The density, formation energy and volume per atom of 17 crystals that contain silicon were calculated with AM05, using SIESTA 5.4.2, and are given in the table. Mean atomic mass is taken from the formula alone.

| crystal | structure | mean atomic mass (u) | density (g/cm³) | formation energy (eV/atom) | volume per atom (Å³) |
|---|---|---|---|---|---|
| Si3N4 | P6_3/m | 20.04 | 3.150 | −1.2512 | 10.56 |
| Hf3Ti3Si2C4 | P3m1 | 65.27 | 8.306 | −0.9145 | 13.05 |
| CoPtSi2 | Pmn2_1 | 77.55 | 9.800 | −0.6638 | 13.14 |
| Nb3WSi2 | C2 | 86.45 | 9.241 | −0.5427 | 15.54 |
| HfWSi | I4mm | 130.14 | 13.198 | −0.2858 | 16.37 |
| ZrTaSi | Pnma | 100.09 | 9.492 | −0.8085 | 17.51 |
| Ca3SiO | Imma | 32.86 | 2.670 | −1.5585 | 20.44 |
| SiGe3 | P-4m2 | 61.49 | 4.511 | 0.0143 | 22.64 |
| Cd4SiS6 | Cc | 60.92 | 4.401 | −0.6376 | 22.98 |
| Si3Ge4Pb | P-43m | 72.75 | 5.064 | 0.1512 | 23.85 |
| Si5GeSn2 | P1 | 56.31 | 3.900 | 0.1049 | 23.98 |
| Si8GeSn6C | Cm | 63.85 | 4.418 | 0.3018 | 24.00 |
| SiGe5Sn2 | Pm | 78.58 | 5.048 | 0.0690 | 25.85 |
| SiSn | Imm2 | 73.40 | 4.467 | 0.1488 | 27.28 |
| Ca3SiS | Pm-3m | 36.08 | 2.163 | −0.8836 | 27.70 |
| Si7Pb9 | Cm | 128.84 | 6.783 | 0.4331 | 31.54 |
| SiSn5Pb4 | R3m | 145.04 | 6.596 | 0.2014 | 36.52 |

A larger volume per atom generally goes with a higher formation energy here, though not in every case. Ca3SiS and SiGe3 go against this: Ca3SiS has the larger volume per atom (27.70 Å³ against 22.64 Å³) but the lower formation energy (−0.8836 eV/atom against 0.0143 eV/atom). Mean volume per atom: 30.64 Å³ for the 3 crystals that contain lead, 20.07 Å³ for the others.